**Computed density and volume per atom of crystals of space group P3m1 that contain tin**

For 15 crystals of space group P3m1 that contain tin we calculated the density and volume per atom with PBE+D3(BJ) in CP2K, and the results are gathered in the table below. Unlike the other columns, the mean atomic mass comes straight from the formula rather than from the calculations.

| crystal | density (g/cm³) | mean atomic mass (u) | volume per atom (Å³) |
|---|---|---|---|
| GeSn3 | 5.5 | 107.2 | 32.48 |
| SiSn3 | 5.1 | 96.1 | 31.48 |
| SnTeS | 5.8 | 92.8 | 26.49 |
| GeSnAs2 | 4.8 | 85.3 | 29.64 |
| Sn2Se3S | 5.6 | 84.4 | 24.94 |
| SiGe4Sn3 | 5.1 | 84.3 | 27.24 |
| Ge3Sn | 5.3 | 84.1 | 26.29 |
| ZnSnAs2 | 5.4 | 83.5 | 25.56 |
| SnSeS | 5.3 | 76.6 | 24.06 |
| GeSn3C2 | 6.2 | 75.5 | 20.12 |
| Sn4Se3S5 | 5.1 | 72.7 | 23.79 |
| Sn2SeS3 | 4.9 | 68.8 | 23.25 |
| SnGeSiC | 5.2 | 57.9 | 18.61 |
| Si3GeSnC3 | 4.6 | 39.0 | 14.03 |
| Si4SnC5 | 4.2 | 29.1 | 11.39 |

As a rule of thumb for this table, a larger volume per atom goes along with a higher mean atomic mass, though not in every case. Ge3Sn and Sn2Se3S break the pattern: Ge3Sn has the larger volume per atom of the two (26.29 Å³ versus 24.94 Å³), and still its mean atomic mass (84.1 u) is lower than that of Sn2Se3S (84.4 u). Averaged over the 4 crystals that contain carbon, the volume per atom is 16.04 Å³, compared with 26.84 Å³ for the rest. The volume per atom ranges from 11.39 Å³ for Si4SnC5 up to 32.48 Å³ for GeSn3.